Debye temperature and density of crystals that contain aluminium

This table covers 12 crystals that contain aluminium. For each, it gives the Debye temperature and density, calculated with PET-MAD-S 1.6 in UPET.

```
crystal               elastic Debye temperature (K)  density (g/cm³)
ZrAl2 (cubic Laves)                           585.2             4.61
TiAlN2 (P-4m2)                                749.2             3.76
MgAl (R-3m)                                   458.3             2.27
AlIrMo6 (Pm-3)                                437.8            10.84
AlGaIn2Sb4 (Pmm2)                             219.4             5.27
Ti2AlAg (P3m1)                                246.1             5.66
Li2AlRh (F-43m)                               410.8             4.52
Ti3TaAl2N2 (P3m1)                             591.9             6.34
ScAlGa2In4N8 (C2)                             478.0             5.96
Al2Pt (antifluorite)                          265.3             8.00
AlCuRu2 (Heusler)                             424.8             9.36
ScAl3Ga4P8 (Fmm2)                             398.9             3.21
```

For density, AlIrMo6 stands at the top with 10.84 g/cm³. MgAl stands at the bottom with 2.27 g/cm³. Debye temperature and density vary without a clear pattern across the table.

These calculations do not show whether all of these crystals can be made. Some exist only on paper.